## Calculated density and volume per atom of crystals of space group P6_3/mmc

Calculations with PBE in VASP gave the density and volume per atom shown here. The set covers 13 crystals of space group P6_3/mmc. The mean atomic mass was not computed in these runs. It is set by the composition.

| crystal | mean atomic mass (u) | density (g/cm³) | volume per atom (Å³) |
|---|---|---|---|
| PbTe | 167 | 6.34 | 43.84 |
| RbIr3 | 166 | 9.31 | 29.52 |
| BeBi3 | 159 | 8.73 | 30.24 |
| W3Se | 158 | 15.41 | 16.98 |
| Ir3O | 148 | 18.02 | 13.65 |
| GeSe3 | 77 | 6.00 | 21.41 |
| GaAsSe3 | 76 | 5.43 | 23.33 |
| CoTeH | 63 | 8.00 | 12.98 |
| Si2Sn | 58 | 4.48 | 21.62 |
| ZnS | 49 | 3.95 | 20.50 |
| KCl | 37 | 1.55 | 39.83 |
| Ti2AlC | 34 | 4.00 | 13.98 |
| Ca2C | 31 | 1.96 | 25.98 |

A higher density usually goes with a higher mean atomic mass in this table. Compare Ir3O and PbTe. Ir3O has the higher density, 18.02 g/cm³ against 6.34 g/cm³. Its mean atomic mass, 148 u, is still lower than the 167 u of PbTe.

Why PbTe is less dense than Ir3O: its atoms take up more room. The volumes per atom are 43.84 Å³ and 13.65 Å³. This is enough to offset the heavier atoms of PbTe. The same break in the trend appears for CoTeH and GeSe3. The density of CoTeH (8.00 g/cm³) is higher than that of GeSe3 (6.00 g/cm³). Even so, the mean atomic mass of CoTeH (63 u) is lower than that of GeSe3 (77 u). The volume per atom is 21.41 Å³ for GeSe3 and 12.98 Å³ for CoTeH. The extra room outweighs the heavier atoms. That is why GeSe3 is the less dense crystal. Of all entries, Ir3O shows the highest density, 18.02 g/cm³. At the other end is KCl, with 1.55 g/cm³.